Table of effective hole mass and band gap for crystals that contain sulfur

The following table gathers 9 crystals that contain sulfur, together with their effective hole mass and band gap as calculated at the LDA (VWN) level in FLEUR. The structures entering these calculations come from an earlier relaxation with PBEsol. The mean atomic mass in the table is not a result of the calculations, since it follows directly from the chemical formula.

```json
[
  {"crystal": "MgCd2S3", "structure": "P3m1", "hole mass (mₑ)": 0.4, "band gap (eV)": 1.367, "mean atomic mass (u)": 57.55},
  {"crystal": "ZnCd2S3", "structure": "P3m1", "hole mass (mₑ)": 0.3, "band gap (eV)": 1.012, "mean atomic mass (u)": 64.40},
  {"crystal": "Zn5PbS6", "structure": "P3m1", "hole mass (mₑ)": 0.5, "band gap (eV)": 0.485, "mean atomic mass (u)": 60.54},
  {"crystal": "KAuS", "structure": "Cmcm", "hole mass (mₑ)": 0.8, "band gap (eV)": 1.833, "mean atomic mass (u)": 89.38},
  {"crystal": "ZnBeS2", "structure": "P3m1", "hole mass (mₑ)": 0.5, "band gap (eV)": 2.889, "mean atomic mass (u)": 34.63},
  {"crystal": "Mg3Se2S", "structure": "P3m1", "hole mass (mₑ)": 0.6, "band gap (eV)": 2.448, "mean atomic mass (u)": 43.82},
  {"crystal": "Mg3PbSe2S2", "structure": "Cmmm", "hole mass (mₑ)": 0.5, "band gap (eV)": 1.068, "mean atomic mass (u)": 62.77},
  {"crystal": "CdPb3Se2S2", "structure": "R3m", "hole mass (mₑ)": 0.2, "band gap (eV)": 0.379, "mean atomic mass (u)": 119.51},
  {"crystal": "CdPbSeS", "structure": "R3m", "hole mass (mₑ)": 0.4, "band gap (eV)": 0.444, "mean atomic mass (u)": 107.66}
]
```

As a rule, though not without exceptions, the crystals whose band gap is larger are also those whose effective hole mass is larger. Contrary to this tendency, MgCd2S3 has a larger band gap than Zn5PbS6 (1.367 eV against 0.485 eV), while its effective hole mass is smaller (0.4 mₑ against 0.5 mₑ). Another counterexample is found in ZnBeS2 and KAuS, since ZnBeS2 has the larger band gap of the two (2.889 eV, compared with 1.833 eV for KAuS) and yet its effective hole mass, 0.5 mₑ, is smaller than the 0.8 mₑ of KAuS. The effective hole mass is largest for KAuS, at 0.8 mₑ, and smallest for CdPb3Se2S2, at 0.2 mₑ. A mean effective hole mass of 0.3 mₑ is found for the 4 crystals that contain cadmium, against 0.6 mₑ for all the others.

Keep in mind that these calculations say nothing about whether every crystal here can be made, and some are known only on paper.